The table below lists 12 point defects in crystals that contain germanium with their maximum shift of a host atom, outward shift of the neighbours and defect formation energy, all of them calculated with PBEsol in GPAW.

```
crystal	crystal structure	defect	max. shift of a host atom (Å)	mean outward shift of neighbours (Å)	defect formation energy (eV)
SiGe3	P2_1/m	Ge-on-Si antisite, cell of 32 atoms	0.04	0.041	0.079
Si7Ge3Sn2	P3m1	Ge-on-Si antisite (site 7 of 7), cell of 36 atoms	0.05	0.043	-0.063
Ge3Sn	P3m1	Ge-on-Sn antisite (site 2 of 2), cell of 32 atoms	0.12	-0.115	-0.133
Si2GeC	P3m1	Si-on-C antisite, cell of 36 atoms	0.35	0.309	-0.621
Ge7C	P-43m	Ge vacancy (next to 1 C), cell of 31 atoms	0.43	0.350	1.940
SiGe	P3m1	Ge vacancy (site 4 of 4), cell of 31 atoms	0.46	-0.197	3.178
GeS2	I-42d	S vacancy, cell of 29 atoms	0.53	-0.335	0.804
GaGeTe	–	Te vacancy, sheet, cell of 23 atoms	0.53	-0.152	2.487
Ge2Sn	P-3m1	Sn vacancy, cell of 23 atoms	0.55	-0.521	2.491
GeSn	P3m1	Sn vacancy (next to 4 Sn), cell of 31 atoms	0.64	-0.596	0.993
Ge7Pb	P3m1	Pb vacancy, cell of 31 atoms	0.79	-0.659	0.458
Ge5Te3S2	Cm	Te vacancy (site 1 of 3), cell of 29 atoms	0.91	-0.303	2.251
```

Of all the crystals here, the outward shift of the neighbours is largest for the Ge vacancy in Ge7C (0.350 Å) and smallest for the Pb vacancy in Ge7Pb (−0.659 Å). On the whole, the larger the outward shift of the neighbours, the smaller the maximum shift of a host atom, as a rule rather than without fail. Compare the Ge vacancy in Ge7C with the Ge-on-Si antisite in SiGe3. The outward shift of the neighbours is larger for the Ge vacancy in Ge7C (0.350 Å against 0.041 Å), but the maximum shift of a host atom of the Ge vacancy in Ge7C is larger (0.43 Å against 0.04 Å). Of the crystals here, 4 contain silicon. Their mean outward shift of the neighbours is 0.049 Å, against −0.291 Å for the others.